**Table of defect formation energy and maximum gap near the Fermi level for point defects in crystals that contain gallium**

VASP calculations with PBEsol supplied the defect formation energy and maximum gap near the Fermi level of the 15 point defects in crystals that contain gallium tabulated below.

<table>
<tr><th>crystal</th><th>crystal structure</th><th>defect</th><th>defect formation energy (eV)</th><th>max. gap near the Fermi level (eV)</th></tr>
<tr><td>GaInSe2</td><td>–</td><td>Se vacancy (next to 3 Ga), sheet, cell of 35 atoms</td><td>3.1</td><td>0.53</td></tr>
<tr><td>Al3GaBiSb3</td><td>Pmm2</td><td>Sb-on-Bi antisite, cell of 32 atoms</td><td>-0.5</td><td>0.47</td></tr>
<tr><td>GaTe</td><td>–</td><td>Ga vacancy (site 3 of 3), sheet, cell of 35 atoms</td><td>2.1</td><td>0.54</td></tr>
<tr><td>Al2Ga2SbAs3</td><td>Amm2</td><td>As-on-Sb antisite, cell of 48 atoms</td><td>-0.8</td><td>0.41</td></tr>
<tr><td>Ga4InN5</td><td>I-4</td><td>N vacancy (next to 4 Ga), cell of 29 atoms</td><td>3.7</td><td>1.80</td></tr>
<tr><td>AlGa3As3P</td><td>Pm</td><td>Ga-on-P antisite, cell of 32 atoms</td><td>2.5</td><td>0.39</td></tr>
<tr><td>LaGaO3</td><td>R-3c</td><td>Ga-on-La antisite, cell of 30 atoms</td><td>6.0</td><td>2.17</td></tr>
<tr><td>Ga3AsP2</td><td>P-4m2</td><td>Ga vacancy (site 3 of 4), cell of 23 atoms</td><td>4.3</td><td>1.08</td></tr>
<tr><td>Al3Ga2AsP4</td><td>Cm</td><td>P-on-Al antisite (site 2 of 3), cell of 30 atoms</td><td>2.9</td><td>0.77</td></tr>
<tr><td>AlGaIn6N8</td><td>P3m1</td><td>N interstitial, cell of 33 atoms</td><td>3.6</td><td>0.48</td></tr>
<tr><td>GaP</td><td>R-3m</td><td>F interstitial, cell of 29 atoms</td><td>-1.9</td><td>0.83</td></tr>
<tr><td>Ga5CuSe8</td><td>P-42m</td><td>Cu-on-Ga antisite (site 2 of 2), cell of 28 atoms</td><td>1.3</td><td>0.62</td></tr>
<tr><td>Ga5InP6</td><td>Cm</td><td>P vacancy (site 4 of 4), cell of 35 atoms</td><td>3.5</td><td>0.57</td></tr>
<tr><td>GaInN2</td><td>P3m1</td><td>In interstitial, cell of 37 atoms</td><td>7.1</td><td>0.25</td></tr>
<tr><td>GaAlN2</td><td>P3m1</td><td>Al-on-Ga antisite, cell of 36 atoms</td><td>-1.8</td><td>2.96</td></tr>
</table>

In this set, the defect formation energy does not follow the maximum gap near the Fermi level in any recognizable way. The 5 crystals that contain indium have a mean defect formation energy of 4.2 eV. The others average 1.4 eV.

All defects here are neutral. Their energies refer to atoms exchanged with the pure elements.